# Films that contain nitrogen: band gap, mean nearest-neighbour distance, ionisation energy and surface energy

The following table gives band gap, mean nearest-neighbour distance, ionisation energy and surface energy for each of 16 films that contain nitrogen, as calculated at the r2SCAN+D3(BJ) level in the unnamed code.

| crystal | crystal structure | film | band gap (eV) | mean nearest-neighbour distance (Å) | ionisation energy (eV) | surface energy (J/m²) |
|---|---|---|---|---|---|---|
| Lu3InN4(010) | C2/m | 5.0 Å | 0.15 | 2.17 | 3.44 | 2.97 |
| Sr2N(11-20) | R-3m | 7.6 Å | 0.17 | 2.37 | 2.12 | 0.71 |
| Mg3N2(11-20) | R-3c | 5.4 Å | 0.52 | 2.01 | 2.86 | 1.91 |
| MgZn2N2(10-11) | P-3m1 | 10.2 Å | 0.61 | 2.04 | 3.78 | 1.39 |
| ScInN2(11-20) | R-3m | 11.5 Å | 0.65 | 2.19 | 4.19 | 2.62 |
| In5AsP3N(010) | Imm2 | 4.1 Å | 0.73 | 2.38 | 5.10 | 0.69 |
| YGaIn2N4(010) | Cm | 5.4 Å | 0.80 | 2.01 | 4.56 | 1.55 |
| NaScZn4N4(100) | P2/m | 11.5 Å | 1.17 | 2.05 | 3.71 | 1.07 |
| MgGeN2(11-20) | P3m1 | 9.7 Å | 1.21 | 1.85 | 4.96 | 1.43 |
| ZnSiN2(11-20) | P3m1 | 4.6 Å | 1.46 | 1.74 | 5.68 | 1.77 |
| GaAlN2(100) | P-4m2 | 4.7 Å | 1.77 | 1.84 | 5.50 | 2.59 |
| Li5NCl2(11-20) | R-3m | 5.4 Å | 1.93 | 2.09 | 3.15 | 0.67 |
| Si3N4(0001) | P6_3/m | 7.3 Å | 2.41 | 1.67 | 5.95 | 3.27 |
| CdCN2(11-20) | R-3m | 8.8 Å | 2.55 | 1.49 | 5.09 | 0.72 |
| AlN(11-20) | P6_3/mmc | 8.3 Å | 2.60 | 1.88 | 4.89 | 2.52 |
| ZnCN2(110) | I-42d | 9.3 Å | 3.61 | 1.39 | 6.33 | 0.51 |

When the crystals are compared pairwise, the one with the larger mean nearest-neighbour distance mostly has the smaller band gap. Against this trend, Li5NCl2(11-20) has a larger mean nearest-neighbour distance than Mg3N2(11-20) (2.09 Å versus 2.01 Å), and still the band gap of Li5NCl2(11-20) is larger: 1.93 eV against 0.52 eV.

The same kind of deviation is seen between In5AsP3N(010) and Lu3InN4(010). The mean nearest-neighbour distance of In5AsP3N(010) is larger than that of Lu3InN4(010) (2.38 Å and 2.17 Å), and yet the band gap of In5AsP3N(010) is larger, at 0.73 eV against 0.15 eV. The mean nearest-neighbour distance is almost equal for MgGeN2(11-20) (1.85 Å) and AlN(11-20) (1.88 Å), whereas the band gap is 1.21 eV for the former and 2.60 eV for the latter.